This memo collects calculated gap between filled and empty levels and defect formation energy for 15 sulfur interstitials in crystals that contain sulfur. The calculations were run with PBEsol in GPAW 26.7.0.

| crystal | crystal structure | defect | gap between filled and empty levels (eV) | defect formation energy (eV) |
|---|---|---|---|---|
| Tl3SbS3 | R3m | S interstitial, cell of 29 atoms | 1.043 | 0.404 |
| ZrTiS4 | P2_1/m | S interstitial, cell of 25 atoms | 0.416 | 1.460 |
| Mn2SeS | R-3m | S interstitial, cell of 29 atoms | 0.287 | 1.168 |
| CdS | zinc blende | S interstitial, cell of 33 atoms | 0.711 | 1.534 |
| GaCuTeS | R3m | S interstitial, cell of 29 atoms | 0.138 | 1.300 |
| Zn4Te3S | P-43m | S interstitial, cell of 33 atoms | 1.257 | 0.906 |
| NaS | P6_3/mmc | S interstitial, +1% biaxial strain in the (0001) plane, cell of 33 atoms | 1.257 | 2.260 |
| ZrSiS | P4/nmm | S interstitial, −2.4% biaxial strain in the (001) plane, cell of 25 atoms | 0.000 | 5.239 |
| TiS2 | Fd-3m | S interstitial, cell of 25 atoms | 0.077 | 1.144 |
| PbS2 | I4/mcm | S interstitial, cell of 25 atoms | 0.000 | 1.405 |
| MnCr2S4 | spinel | S interstitial, cell of 29 atoms | 0.053 | 1.508 |
| CdHgS2 | P3m1 | S interstitial, cell of 37 atoms | 0.026 | 1.248 |
| ZnCd6S7 | Cm | S interstitial, cell of 29 atoms | 0.681 | 1.399 |
| Zn2SeS | R3m | S interstitial, cell of 29 atoms | 1.573 | 1.814 |
| ZnCu2SnSe2S2 | Fmm2 | S interstitial, cell of 33 atoms | 0.000 | 1.729 |

Two crystals with nearly equal defect formation energy are the S interstitial in CdS (1.534 eV) and the S interstitial in MnCr2S4 (1.508 eV). Their gap between filled and empty levels still differs clearly: 0.711 eV for the S interstitial in CdS, 0.053 eV for the S interstitial in MnCr2S4. No consistent pattern links the defect formation energy to the gap between filled and empty levels here. Of the crystals in the table, 4 contain zinc. Their mean gap between filled and empty levels is 0.878 eV, while the remaining crystals average 0.364 eV. For these defects, which are neutral, the energies are based on exchanging atoms with the pure elements.